Take 11 crystals that contain tin. Their effective hole mass and minimum optical phonon frequency were worked out with r2SCAN+D3(BJ) in the unnamed plane-wave code, and that is what the table shows.

| crystal | structure | hole mass (mₑ) | min. optical phonon at Γ (cm⁻¹) |
|---|---|---|---|
| HfSnSe2S2 | P3m1 | 0.35 | 19.52 |
| ZrSnSe2S2 | P3m1 | 0.35 | 24.79 |
| ZnSnSe2 | R3m | 0.38 | 38.22 |
| Si7SnC8 | P3m1 | 0.61 | 81.48 |
| SnSeS | P3m1 | 0.67 | 145.35 |
| ZnSn3O4 | I4mm | 1.01 | 90.52 |
| Sn3SeS5 | R3 | 1.05 | 73.46 |
| Si3SnO8 | Immm | 1.34 | 83.96 |
| SnSiO4 | Cmmm | 1.37 | 146.12 |
| SiGeSn2O8 | P2/m | 1.40 | 134.45 |
| SnF4 | C2/c | 1.69 | 122.58 |

SnSiO4 comes out with the highest minimum optical phonon frequency in the table, 146.12 cm⁻¹, while HfSnSe2S2 has the lowest, 19.52 cm⁻¹. The minimum optical phonon frequency and the effective hole mass go the same way on the whole, in that the higher the one, the larger the other, as a rule rather than without fail.

An exception is SnSeS: its minimum optical phonon frequency is higher than that of Si3SnO8 (145.35 cm⁻¹ against 83.96 cm⁻¹), yet its effective hole mass is smaller (0.67 mₑ against 1.34 mₑ). Another exception shows up when you put SnSiO4 next to SnF4. The minimum optical phonon frequency of SnSiO4 is higher, 146.12 cm⁻¹ to 122.58 cm⁻¹, while its effective hole mass is smaller, 1.37 mₑ to 1.69 mₑ. The minimum optical phonon frequency of SnSeS is 145.35 cm⁻¹ and that of SnSiO4 is 146.12 cm⁻¹, about the same. Their effective hole masses, though, come out quite different: 0.67 mₑ and 1.37 mₑ.